### Elastic constant C33, minimum optical phonon frequency and density of crystals that contain barium

The table below lists the elastic constant C33, minimum optical phonon frequency and density of 16 crystals that contain barium, all calculated with SevenNet-0 in SevenNet 0.13.0.

| crystal | C33 (GPa) | min. optical phonon at Γ (cm⁻¹) | density (g/cm³) |
|---|---|---|---|
| BaSr2Nb3O9 (P4/mmm) | 307.41 | 56.85 | 5.86 |
| Ba2Hf3PbO9 (P4/mmm) | 306.68 | -82.90 | 8.76 |
| Ba3Hf2TaO9 (P4/mmm) | 296.70 | 63.19 | 8.28 |
| Ba3Zr2HfO9 (P4/mmm) | 290.90 | 62.22 | 6.67 |
| BaNb2PbO6 (P4/mmm) | 288.53 | -34.74 | 7.39 |
| Ba2Zr3PbO9 (P4/mmm) | 283.35 | -102.71 | 6.54 |
| BaSrZrNbO6 (P4mm) | 280.12 | 32.23 | 5.75 |
| Ba3VGa3Si2O14 (P321) | 152.05 | 78.37 | 4.79 |
| BaCuOF (P4/nmm) | 143.32 | -147.92 | 6.01 |
| Ba2TiPbO6 (P4mm) | 129.22 | 60.63 | 6.89 |
| BaZrO2 (R3m) | 114.45 | 61.49 | 5.14 |
| BaNbMnP2 (I-4m2) | 111.27 | 68.45 | 5.60 |
| BaReF6 (R-3m) | 81.09 | -47.91 | 5.86 |
| Ba3Sc2O5F2 (I4/mmm) | 63.93 | 38.68 | 5.18 |
| BaLiBi (P-62m) | 51.55 | 27.63 | 5.53 |
| Ba2CuS3 (P-6) | 37.81 | 46.74 | 3.38 |

There is a tendency for a higher elastic constant C33 to go with a higher density. It is a tendency, not a strict rule. An example that does not fit is Ba3VGa3Si2O14, whose elastic constant C33 of 152.05 GPa is higher than the 81.09 GPa of BaReF6, while its density, at 4.79 g/cm³, is lower than the 5.86 g/cm³ of BaReF6.

Among the 12 crystals that contain oxygen, the elastic constant C33 averages 221.39 GPa, while the other crystals average 70.43 GPa. BaSr2Nb3O9 has the highest elastic constant C33 in the table, at 307.41 GPa. The lowest elastic constant C33 belongs to Ba2CuS3, at 37.81 GPa. BaSr2Nb3O9 and Ba2Hf3PbO9 have nearly the same elastic constant C33 (307.41 GPa and 306.68 GPa), but their density differs clearly: 5.86 g/cm³ against 8.76 g/cm³. A negative number in the frequency column should be read as an imaginary frequency. Where one appears, the structure cannot be stable in this form. Keep in mind that calculations like these don't tell us whether all of these crystals can actually be made. Some of them exist only on paper.